### Distance to the site's neighbours, maximum atomic spin moment and change in volume per atom for tin-doped crystals

We start from a table of 14 tin-doped crystals. For each one it gives the distance to the site's neighbours, maximum atomic spin moment and change in volume per atom, as calculated with PBEsol in VASP.

```
crystal    crystal structure                                                                 defect  mean distance to neighbours (Å)  max. spin moment of an atom (μB)  change in volume (%)
LaFeBi2O6                 R3                                             Sn-doped, cell of 40 atoms                             2.11                               3.9                 -0.87
AlFe2O4               spinel                                             Sn-doped, cell of 28 atoms                             1.98                               3.8                  3.25
CrCuS2                   R3m                                             Sn-doped, cell of 28 atoms                             2.65                               2.7                  3.00
Co                       fcc                                             Sn-doped, cell of 27 atoms                             2.56                               1.6                  2.84
NiAs2O4             P4_2/mbc                                             Sn-doped, cell of 28 atoms                             2.12                               1.5                 -0.28
LaTaO4                Cmc2_1                                             Sn-doped, cell of 24 atoms                             2.06                               0.4                 -0.43
ZnSb2O4             P4_2/mbc                                             Sn-doped, cell of 28 atoms                             2.05                               0.3                 -0.75
K3Li3AsP                 R3m                                             Sn-doped, cell of 32 atoms                             2.71                               0.3                  3.00
Na3Sb                   Cmcm  Sn-doped, −1.2% biaxial strain in the (11-20) plane, cell of 32 atoms                             3.28                               0.2                  0.29
Tl3AsS3                  R3m   Sn-doped, +1.6% biaxial strain in the (0001) plane, cell of 28 atoms                             2.46                               0.2                  0.46
Al2Fe                 I4/mmm                                             Sn-doped, cell of 27 atoms                             2.77                               0.2                  2.38
LiNbO3                   R3c                                             Sn-doped, cell of 40 atoms                             2.06                               0.1                  0.72
Li2NbBiO6                 R3                                             Sn-doped, cell of 40 atoms                             2.09                               0.1                 -1.03
Li2BiAsO6                 R3                                             Sn-doped, cell of 40 atoms                             2.08                               0.1                  2.86
```

The 3 crystals that contain iron have a mean maximum atomic spin moment of 2.6 μB. The others have a mean of 0.7 μB. Comparing the maximum atomic spin moment and the change in volume per atom column, we find no clear trend between them.